The table lists the electron affinity, minimum direct gap and ionisation energy of 7 films with (11-20) faces, all calculated with revPBE in Quantum ESPRESSO 7.5. The structures come from an earlier relaxation with PBE.

\begin{tabular}{lrrrrr}
\hline
crystal & crystal structure & film & electron affinity (eV) & minimum direct gap (eV) & ionisation energy (eV) \\
\hline
AlBSbAs(11-20) & R3m & 7.8 Å & 4.2 & 0.91 & 4.888 \\
BiSb(11-20) & R3m & 11.2 Å & 4.2 & 0.32 & 4.326 \\
Al2PN(11-20) & P3m1 & 7.0 Å & 3.6 & 1.61 & 5.252 \\
CsGeBr3(11-20) & R3m & 16.0 Å & 3.4 & 2.11 & 5.482 \\
NaBiS2(11-20) & R-3m & 4.1 Å & 2.5 & 2.57 & 4.839 \\
AlBN2(11-20) & R3m & 8.6 Å & 2.4 & 2.60 & 4.916 \\
Y2O3(11-20) & P-3m1 & 11.0 Å & 1.4 & 2.80 & 4.161 \\
\hline
\end{tabular}

CsGeBr3(11-20) has the highest ionisation energy in the table, 5.482 eV, and Y2O3(11-20) has the lowest ionisation energy, 4.161 eV. Here the electron affinity gives no clear guide to the ionisation energy.